# A table of distance to the site's neighbours and substitution energy for point defects in crystals that contain tellurium

The values in the following table, the distance to the site's neighbours and substitution energy of 12 point defects in crystals that contain tellurium, were obtained from SevenNet-l3i5 calculations in SevenNet 0.13.0.

```
crystal       crystal structure                             defect  mean distance to neighbours (Å)  substitution energy (eV)
InPbTe2                    R-3m         Sb-doped, cell of 28 atoms                           3.1139                     0.485
In2Bi2Sb2Te9                  –  Mg-doped, sheet, cell of 30 atoms                           3.0374                    -0.873
Zn3CdTeS3                  P3m1         As-doped, cell of 32 atoms                           2.4129                     0.661
In3CuAs2Te2               P-4m2         Mn-doped, cell of 32 atoms                           2.7154                     0.139
WTe2                          –   P-doped, sheet, cell of 36 atoms                           2.4294                    -0.488
Zn4TeSe3                  P-43m          S-doped, cell of 32 atoms                           2.3799                    -0.702
GeBi2Te2S2                    –  Cl-doped, sheet, cell of 28 atoms                           3.1214                    -0.343
Cd3Hg2Te5                   R3m         Zn-doped, cell of 30 atoms                           2.7172                     0.061
Cd3HgTe4                    R3m         Se-doped, cell of 32 atoms                           2.7416                    -0.196
BiSbTe3                       –  Sn-doped, sheet, cell of 20 atoms                           3.1334                     0.076
Bi3SbTe3Se3                   –  Ti-doped, sheet, cell of 20 atoms                           2.7559                    -1.591
GaTeCl                        –  Sn-doped, sheet, cell of 36 atoms                           2.3718                     0.649
```

Knowing the distance to the site's neighbours of one of these crystals tells us little about its substitution energy. At 3.1334 Å, the distance to the site's neighbours of Sn-doped BiSbTe3 is the largest in the table. At the other end stands Sn-doped GaTeCl, whose distance to the site's neighbours of 2.3718 Å is the smallest. The mean distance to the site's neighbours is 3.0120 Å for the 4 crystals that contain bismuth and 2.6103 Å for those that do not. Here the defects carry no charge, and the energies refer to exchanging atoms with the pure elements.